We ran r2SCAN calculations in the unnamed code on 10 films with (11-20) faces that contain carbon, and what you see in the table are the resulting work function and density of states near the Fermi level. We took the structures as relaxed with PBEsol and then ran the calculations on them.

\begin{tabular}{lrrrr}
\hline
crystal & crystal structure & film & work function (eV) & DOS within 0.2 eV of the Fermi level (states/eV per atom) \\
\hline
TiAlMoC(11-20) & P-3m1 & 4.5 Å & 3.82 & 0.6 \\
Si2GeC(11-20) & R3m & 8.5 Å & 4.64 & 0.2 \\
Ti2InC(11-20) & P6\_3/mmc & 4.7 Å & 3.80 & 0.7 \\
Si3GeSn2C4(11-20) & R3m & 6.8 Å & 4.54 & 0.2 \\
Ti3NbCN3(11-20) & R3m & 7.6 Å & 3.24 & 0.5 \\
MoGeC2(11-20) & P3m1 & 4.8 Å & 4.66 & 0.3 \\
Ti4HgPbC2(11-20) & P-6m2 & 7.8 Å & 3.63 & 0.7 \\
Ta2Nb2C3(11-20) & R3m & 7.8 Å & 3.82 & 0.6 \\
Si5Ge4C(11-20) & R3m & 5.6 Å & 4.85 & 0.3 \\
HfTaNbC3(11-20) & P3m1 & 6.4 Å & 3.86 & 0.4 \\
\hline
\end{tabular}

For work function, the two ends are Si5Ge4C(11-20) at 4.85 eV and Ti3NbCN3(11-20) at 3.24 eV. A crystal with a larger work function here usually has a lower density of states near the Fermi level, though it isn't a strict rule. Against the trend, Ti2InC(11-20) has a larger work function than Ti3NbCN3(11-20), 3.80 eV against 3.24 eV, and a density of states near the Fermi level that is higher, 0.7 states/eV per atom against 0.5 states/eV per atom. Likewise for MoGeC2(11-20) and Si3GeSn2C4(11-20): MoGeC2(11-20) comes with the larger work function (4.66 eV versus 4.54 eV), and still the density of states near the Fermi level of MoGeC2(11-20) is higher than that of Si3GeSn2C4(11-20), 0.3 states/eV per atom as opposed to 0.2 states/eV per atom. Compare Ti2InC(11-20) and HfTaNbC3(11-20). Their work function is nearly the same, 3.80 eV and 3.86 eV, but their density of states near the Fermi level differs clearly, 0.7 states/eV per atom against 0.4 states/eV per atom.